For 8 crystals of space group C2/m, we calculated refractive index, static permittivity and volume per atom with r2SCAN in the unnamed plane-wave code. The results are in the table. The column with mean atomic mass needs no calculation. The formula fixes it.

| crystal | long-wavelength refractive index | static relative permittivity | volume per atom (Å³) | mean atomic mass (u) |
|---|---|---|---|---|
| CrPb2O5 | 2.218 | 25 | 16.242 | 68.3 |
| MoPb2O5 | 2.095 | 20 | 17.489 | 73.8 |
| WPb2O5 | 2.049 | 18 | 17.647 | 84.8 |
| MgC2 | 2.048 | 13 | 12.113 | 16.1 |
| Pb2SO5 | 1.951 | 25 | 15.725 | 65.8 |
| SnO2 | 1.945 | 11 | 14.021 | 50.2 |
| CaC2 | 1.915 | 9 | 16.152 | 21.4 |
| SrC2 | 1.833 | 8 | 19.348 | 37.2 |

The series MgC2 13, CaC2 9, SrC2 8 shows the static permittivity decreasing steadily down the group. Where the static permittivity is higher, the refractive index is usually higher too. Pb2SO5 and WPb2O5 break the trend. With 25, the static permittivity of Pb2SO5 is higher than the 18 of WPb2O5. The refractive index of Pb2SO5 is lower, though: 1.951 against 2.049. The 4 crystals that contain lead have a mean static permittivity of 22. For the others, the mean is 10.